**Computed density of states near the Fermi level and work function for films that contain nitrogen**

Here we look at 7 films that contain nitrogen. For each one, the density of states near the Fermi level and work function were computed with vdW-DF-C09, using SIESTA, and the results are collected in the table. Before these calculations, the crystal structures had been relaxed with a different method, PBEsol.

| crystal | crystal structure | film | DOS within 0.2 eV of the Fermi level (states/eV per atom) | work function (eV) |
|---|---|---|---|---|
| HfMoN2(11-20) | P-6m2 | 5.9 Å | 0.90 | 3.75 |
| Ti2Mo2CN(100) | I-4m2 | 8.4 Å | 0.72 | 3.60 |
| ZrHfN2(11-20) | P-6m2 | 4.7 Å | 0.63 | 3.23 |
| TaN(10-10) | NiAs type | 5.0 Å | 0.60 | 4.22 |
| ZrTi5N6(100) | C2/m | 19.2 Å | 0.43 | 3.01 |
| Zr2HfN3(10-10) | – | 8 Å, Hf at the surface | 0.36 | 3.18 |
| HfNb2CN2(10-10) | P-3m1 | 10.9 Å | 0.36 | 3.89 |

- The largest work function belongs to TaN(10-10) (4.22 eV), the smallest to ZrTi5N6(100) (3.01 eV).
- Knowing the work function of a crystal in this table tells you little about its density of states near the Fermi level.
- If we take only the crystals that contain zirconium, there are 3 of them, and their mean work function is 3.14 eV. The remaining ones come to 3.87 eV.